I ran MACE-MPA-0 calculations in MACE for 6 crystals that contain molybdenum and collected their elastic constant C11, bulk modulus, elastic constant C44 and Debye temperature in the table below.

```
crystal             C11 (GPa)  bulk modulus (GPa)  C44 (GPa)  elastic Debye temperature (K)
FeMoB (P-62m)          397.29              261.90        182                         571.98
NbMoC (P4/nmm)         471.68              280.89        117                         553.09
TaMoN2 (P-6m2)         579.81              380.08        110                         532.63
Hf2Mo2CN3 (P3m1)       405.13              263.16         88                         471.09
Fe3Mo (Cu3Au type)     206.12              173.41        116                         382.05
Ta3Mo5 (Im-3m)         494.65              285.34         64                         352.60
```

The Debye temperature ranges from 352.60 K for Ta3Mo5 to 571.98 K for FeMoB. In general, a higher Debye temperature goes with a higher elastic constant C44 in this set, with some exceptions. One exception is TaMoN2: its Debye temperature is higher than that of Fe3Mo (532.63 K against 382.05 K), yet its elastic constant C44 is lower (110 GPa against 116 GPa).